Point defects in crystals that contain phosphorus: maximum shift of a host atom and outward shift of the neighbours

This section looks at 7 point defects in crystals that contain phosphorus. For each of them, the maximum shift of a host atom and outward shift of the neighbours were calculated with PBEsol, using VASP 6.6.1.

```
crystal,crystal structure,defect,max. shift of a host atom (Å),mean outward shift of neighbours (Å)
Al2Ga3InP6,P-4m2,"Al-on-P antisite (site 1 of 3), cell of 24 atoms",0.162,0.1
Ga3In2As4P,R3m,"As-on-In antisite (next to 1 As and 3 P), cell of 30 atoms",0.051,0.0
Ga4As3P,Cm,"P-on-As antisite (site 3 of 3), cell of 32 atoms",0.076,-0.1
GaAlP2,Cm,"Al vacancy (site 3 of 3), cell of 35 atoms",0.170,-0.1
GaIn2P3,P3m1,"P vacancy (next to 1 Ga and 3 In), +0.5% biaxial strain in the (0001) plane, cell of 23 atoms",0.277,-0.2
GaIn3AsP3,R3m,"P vacancy (next to 4 In), cell of 31 atoms",0.403,-0.2
Al8As5P3,R3m,"Al vacancy (site 8 of 8), cell of 47 atoms",0.280,-0.3
```

Among these crystals, the maximum shift of a host atom is largest for the P vacancy in GaIn3AsP3 (0.403 Å) and smallest for the As-on-In antisite in Ga3In2As4P (0.051 Å). Crystals with a larger maximum shift of a host atom mostly have a smaller outward shift of the neighbours, although this is a tendency and not a strict rule. The Al-on-P antisite in Al2Ga3InP6 and the As-on-In antisite in Ga3In2As4P go against this tendency. The Al-on-P antisite in Al2Ga3InP6 has the larger maximum shift of a host atom of the two (0.162 Å against 0.051 Å), but its outward shift of the neighbours (0.1 Å) is larger than that of the As-on-In antisite in Ga3In2As4P (0.0 Å).